## Calculated effective hole mass and minimum direct gap for crystals of four elements

The table lists the effective hole mass and minimum direct gap of 16 crystals of four elements, calculated with mBJ in VASP. All structures were relaxed with PBE before these calculations. Mean atomic masses are taken from the formulae, not from the calculations.

```
crystal       structure  mean atomic mass (u)  hole mass (mₑ)  minimum direct gap (eV)
RbCd2AsS          I-4m2                 83.45            0.26                     0.84
Al2Ga3Sb2As3       Imm2                 73.14            0.30                     1.12
MgPb4Te2Se3          Cm                134.52            0.24                     1.39
Y2ScAlN4         I4/mmm                 38.22            0.42                     1.45
TiSiPb2O6        P4/mmm                 58.63            0.52                     1.88
ZnBeCd2Se4           Pm                 76.89            0.53                     2.18
SrTiAl2O6         I-42m                 28.54            1.30                     2.28
SiGeSn2O8          Pmmm                 38.84            2.12                     2.52
Mg5TeSe2S2        I-4m2                 47.12            0.78                     3.23
Sr3Ti2SnO9        P-3m1                 41.42            1.37                     3.50
Y2ScAlO6         P4/mmm                 34.57            1.19                     3.51
ZrHf2Pb3O9         Cmm2                 80.92            0.74                     3.67
Al2Ga2SnO8         C2/m                 33.85            3.25                     4.52
Zr2HfSiO8           I-4                 43.08            2.50                     5.16
CsTlPb2F6            R3                 86.57            0.72                     5.21
MgSi2GeO6            R3                 24.91            2.28                     5.63
```

The effective hole mass and the minimum direct gap broadly move together: crystals with a larger effective hole mass generally have a larger minimum direct gap. Compare SiGeSn2O8 with CsTlPb2F6: the effective hole mass is 2.12 mₑ against 0.72 mₑ, so larger for SiGeSn2O8, while the minimum direct gap of SiGeSn2O8 is smaller, 2.52 eV against 5.21 eV. Splitting the table, the 9 crystals that contain oxygen give a mean minimum direct gap of 3.63 eV, and the rest give 2.20 eV. The minimum direct gap of MgSi2GeO6 is the largest in the table, at 5.63 eV, and that of RbCd2AsS the smallest, at 0.84 eV.